We calculated the densities of states near the Fermi level of 17 crystals that contain zirconium with r2SCAN+rVV10. The calculations were run in VASP, and the results are collected in the table below. All structures were first relaxed with rev-vdW-DF2. Only then were the listed properties calculated, with a different method. The mean atomic mass listed here follows from the formula alone and is not an output of the calculations.

| crystal | mean atomic mass (u) | DOS within 0.2 eV of the Fermi level (states/eV per atom) |
|---|---|---|
| ZrWS4 (P2/m) | 67.2 | 0.530 |
| ZrWSnTe6 (P3m1) | 128.8 | 0.452 |
| ZrNbVS6 (P3m1) | 47.5 | 0.396 |
| Zr2Si3Sn2C3 (R3m) | 54.0 | 0.393 |
| ZrPbAsN (P3m1) | 96.8 | 0.382 |
| ZrSi3Ge2C2 (R3m) | 43.1 | 0.343 |
| ZrVPtSe6 (P3m1) | 90.1 | 0.331 |
| ZrSi4Ge2C3 (R3m) | 38.5 | 0.291 |
| Zr2VSe6 (P-3m1) | 78.6 | 0.282 |
| ZrWTe3Se (P3m1) | 122.8 | 0.249 |
| ZrPdSe4 (P2/m) | 85.6 | 0.221 |
| ZrWSnSe6 (P3m1) | 96.4 | 0.217 |
| ZrWSnS6 (P3m1) | 65.1 | 0.210 |
| Sr2Zr2Te3Se3 (Amm2) | 97.7 | 0.206 |
| Ca2Zr2Te3Se3 (Amm2) | 88.2 | 0.200 |
| ZrTiVS6 (P3m1) | 42.5 | 0.194 |
| Zr2Pb2Te3Se3 (Amm2) | 121.7 | 0.159 |

Of the crystals listed, ZrWS4 has the highest density of states near the Fermi level, at 0.530 states/eV per atom, and Zr2Pb2Te3Se3 has the lowest density of states near the Fermi level, at 0.159 states/eV per atom. Sorting the table by the density of states near the Fermi level leaves the mean atomic mass without any clear pattern. For the 8 crystals that contain selenium, the mean density of states near the Fermi level comes to 0.233 states/eV per atom. The remaining crystals give a mean of 0.355 states/eV per atom. Consider ZrWSnS6 0.210 states/eV per atom, ZrWSnSe6 0.217 states/eV per atom, ZrWSnTe6 0.452 states/eV per atom. Here one element moves down its group while the rest stay the same, and the density of states near the Fermi level increases each time.